# Density of states near the Fermi level and work function of films that contain indium from calculation

The following table gives the density of states near the Fermi level and work function for 6 films that contain indium. These values come from PBEsol calculations carried out in SIESTA 5.4.2. All structures used here were relaxed beforehand with r2SCAN.

| crystal | crystal structure | film | DOS within 0.2 eV of the Fermi level (states/eV per atom) | work function (eV) |
|---|---|---|---|---|
| LaInPt(10-10) | P-62m | 13.2 Å | 0.772 | 2.5 |
| ScIn3C3(11-20) | P-6m2 | 3.8 Å | 0.522 | 3.8 |
| ScInAu2(110) | Heusler | 4.7 Å | 0.683 | 4.1 |
| In2Ni3Bi2(001) | C2/m | 5.1 Å | 0.787 | 4.1 |
| Cr2In(110) | I4/mmm | 4.3 Å | 0.959 | 4.6 |
| InPt3(311) | Cu3Au type | 4.8 Å | 1.034 | 4.8 |

Crystals with a higher density of states near the Fermi level tend to have a larger work function as well. LaInPt(10-10) departs from this trend. Its density of states near the Fermi level is higher than that of ScIn3C3(11-20) (0.772 states/eV per atom against 0.522 states/eV per atom), yet its work function is smaller (2.5 eV against 3.8 eV).